Properties of crystals of two elements: density of states near the Fermi level and net spin moment per atom

Using GPAW, the density of states near the Fermi level and net spin moment per atom of 19 crystals of two elements were calculated with RPBE. The results are tabulated below. Before these calculations, the structures were relaxed with PBE. No calculation is involved in the mean atomic mass, which is fixed by the formula.

\begin{tabular}{lrrrr}
\hline
crystal & structure & DOS within 0.2 eV of the Fermi level (states/eV per atom) & net moment per atom (μB) & mean atomic mass (u) \\
\hline
V3Ga & Pm-3n & 1.84 & 0.1 & 56 \\
NiRu & P3m1 & 1.52 & 0.1 & 80 \\
CoRu2 & CdI2 type & 1.47 & 0.4 & 87 \\
Fe3Ni & Cu3Au type & 1.17 & 2.1 & 57 \\
Fe3Pd & Cu3Au type & 1.12 & 2.1 & 68 \\
Fe3Pt & Cu3Au type & 1.09 & 2.1 & 91 \\
FeCo3 & P-6m2 & 1.04 & 1.8 & 58 \\
Co5Cu & P-3m1 & 1.03 & 1.4 & 60 \\
Co3Cu & P-6m2 & 1.02 & 1.2 & 60 \\
Co3Pd & P-6m2 & 1.01 & 1.4 & 71 \\
MnNi3 & Cu3Au type & 1.00 & 1.2 & 58 \\
FeGe & P2\_13 & 0.86 & 0.5 & 64 \\
Co2Cu & C2/m & 0.84 & 1.1 & 60 \\
FeGe & P6/mmm & 0.75 & 0.7 & 64 \\
Mg7V & Fm-3m & 0.74 & 0.3 & 28 \\
FeGe & C2/m & 0.64 & 0.7 & 64 \\
MnSb & NiAs type & 0.58 & 1.6 & 88 \\
MnSb4 & C2/m & 0.52 & 0.5 & 108 \\
MnS2 & Pnnm & 0.29 & 0.0 & 40 \\
\hline
\end{tabular}

V3Ga shows the highest density of states near the Fermi level of the table and MnS2 the lowest. Across the table, the density of states near the Fermi level shows no clear dependence on the net spin moment per atom. A mean density of states near the Fermi level of 0.60 states/eV per atom is found for the 4 crystals that contain manganese. For the others, the mean is 1.08 states/eV per atom.